Computed maximum atomic spin moment, formation energy, band gap and volume per atom for crystals that contain gadolinium

For 6 crystals that contain gadolinium, the maximum atomic spin moment, formation energy, band gap and volume per atom were calculated with PBEsol using VASP. The results are tabulated below.

| crystal | structure | max. spin moment of an atom (μB) | formation energy (eV/atom) | band gap (eV) | volume per atom (Å³) |
|---|---|---|---|---|---|
| LaGdAs2O8 | I-4m2 | 6.8 | -2.44 | 3.46 | 14.2 |
| GdMgIr4 | F-43m | 6.8 | -0.50 | 0.00 | 17.0 |
| Gd2O3 | C2/m | 6.8 | -3.56 | 2.89 | 14.2 |
| GdLuO3 | P-3m1 | 6.8 | -3.55 | 3.21 | 13.2 |
| GdRu2Pb2 | I4/mmm | 6.8 | 0.19 | 0.00 | 22.4 |
| GdNi2Si3 | P6/mmm | 6.7 | -0.72 | 0.00 | 14.0 |

Averaged over the 3 crystals that contain oxygen, the band gap was 3.19 eV, against 0.00 eV for the rest. In most cases, a crystal with a larger band gap showed a lower formation energy. Against this tendency, the formation energy of LaGdAs2O8 (-2.44 eV/atom) was higher than that of Gd2O3 (-3.56 eV/atom), even though LaGdAs2O8 had the larger band gap (3.46 eV against 2.89 eV).